For 10 crystals of space group P-3m1 we calculated the density of states near the Fermi level, minimum optical phonon frequency and maximum zone-centre phonon frequency without LO shift with rVV10, using the unnamed code, and the results are collected in the following table.

```
crystal	DOS within 0.2 eV of the Fermi level (states/eV per atom)	min. optical phonon at Γ (cm⁻¹)	max. phonon at Γ, no LO shift (cm⁻¹)
NbSnSe2S2	0.415	30	336.01
TaSnSe2S2	0.407	27	336.72
Co2CCl2	0.534	-110	466.00
Ti2CCl2	0.325	139	582.90
Ga2CuS4	0.393	34	408.18
V2Ge2Te5	0.832	-44	176.83
CrTe2	0.529	99	217.49
Ba2Bi2Te5	1.133	-42	103.46
ReTeSe	0.821	21	231.72
YBr	1.374	32	220.46
```

The density of states near the Fermi level spans from 0.325 states/eV per atom for Ti2CCl2 to 1.374 states/eV per atom for YBr. As a rule of thumb for this table, the density of states near the Fermi level is lower in crystals whose maximum zone-centre phonon frequency without LO shift is higher. Not every pair fits. Co2CCl2 has a maximum zone-centre phonon frequency without LO shift of 466.00 cm⁻¹ and NbSnSe2S2 one of 336.01 cm⁻¹, so the maximum zone-centre phonon frequency without LO shift of Co2CCl2 is higher, but the density of states near the Fermi level of Co2CCl2 is higher: 0.534 states/eV per atom, compared with 0.415 states/eV per atom for NbSnSe2S2. Compare CrTe2 and YBr. Their maximum zone-centre phonon frequencies without LO shift are close, at 217.49 cm⁻¹ and 220.46 cm⁻¹, while the density of states near the Fermi level is 0.529 states/eV per atom for CrTe2 and 1.374 states/eV per atom for YBr. The 3 crystals that contain sulfur have a mean density of states near the Fermi level of 0.405 states/eV per atom, the others one of 0.793 states/eV per atom.

When a phonon frequency in this table has a minus sign, it is an imaginary frequency. That is a sign that the structure, as given, is not stable.